Ionisation energy, band gap and electron affinity for a set of sheets that contain tellurium

The table lists ionisation energy, band gap and electron affinity for 8 sheets that contain tellurium. All values were calculated with PBEsol+D3 in SIESTA. Before these calculations, all structures had been relaxed with PBE+D3(BJ).

\begin{tabular}{lrrrr}
\hline
crystal & form & ionisation energy (eV) & band gap (eV) & electron affinity (eV) \\
\hline
In2Te5 & single layer & 4.91 & 1.1 & 3.842 \\
BiSb3Te6 & single layer & 5.05 & 0.8 & 4.217 \\
BiSb3Te4Se2 & single layer & 5.09 & 0.7 & 4.350 \\
BiSb5Te6Se3 & single layer & 5.00 & 0.7 & 4.275 \\
GaTe & 3 layers & 4.66 & 0.7 & 3.996 \\
BiSbTe3 & 2 layers & 4.83 & 0.5 & 4.358 \\
As2Te3 & 4 layers & 4.73 & 0.4 & 4.292 \\
BiSbTeSe2 & 3 layers & 5.34 & 0.4 & 4.895 \\
\hline
\end{tabular}

Similar electron affinities (4.275 eV for BiSb5Te6Se3, 4.292 eV for As2Te3) do not bring similar band gaps here: 0.7 eV against 0.4 eV. As a rule, the entries with a larger electron affinity are those with a smaller band gap. BiSbTe3 and As2Te3 go against this: BiSbTe3 has the larger electron affinity of the two (4.358 eV against 4.292 eV), yet its band gap is larger, 0.5 eV against 0.4 eV.